### Calculated work function, surface energy, density of states near the Fermi level and mean nearest-neighbour distance of films with (001) faces

The table lists the work function, surface energy, density of states near the Fermi level and mean nearest-neighbour distance of 8 films with (001) faces, calculated with PBE in VASP.

| crystal | crystal structure | film | work function (eV) | surface energy (J/m²) | DOS within 0.2 eV of the Fermi level (states/eV per atom) | mean nearest-neighbour distance (Å) |
|---|---|---|---|---|---|---|
| Ag(001) | fcc | 8.3 Å | 4.152 | 0.80 | 0.279 | 2.902 |
| TiTa2Si6(001) | C222 | 6.6 Å | 4.142 | 2.36 | 0.975 | 2.584 |
| PdSi(001) | Pnma | 12.3 Å | 4.585 | 1.52 | 0.426 | 2.445 |
| MnFe2Co2(001) | C2/m | 9.1 Å | 4.264 | 2.50 | 1.006 | 2.403 |
| HfN(001) | rock salt | 20.4 Å | 2.234 | 1.44 | 0.325 | 2.230 |
| MnO(001) | rock salt | 11.1 Å | 3.119 | 0.51 | 0.337 | 2.221 |
| FeB(001) | Cmcm | 10.3 Å | 4.959 | 3.04 | 0.774 | 1.948 |
| Fe4B3(001) | C2/c | 11.2 Å | 4.490 | 3.31 | 0.639 | 1.944 |

- Of all entries, the surface energy is highest for Fe4B3(001), at 3.31 J/m², and lowest for MnO(001), at 0.51 J/m².
- In general, the surface energy is higher where the density of states near the Fermi level is higher, although the trend is not strict.
- TiTa2Si6(001) and Fe4B3(001) run against this tendency. The density of states near the Fermi level of TiTa2Si6(001) is higher (0.975 states/eV per atom against 0.639 states/eV per atom), yet its surface energy is lower (2.36 J/m² against 3.31 J/m²).
- Averaged over the 3 crystals that contain iron, the surface energy is 2.95 J/m². For the remaining crystals the mean is 1.33 J/m².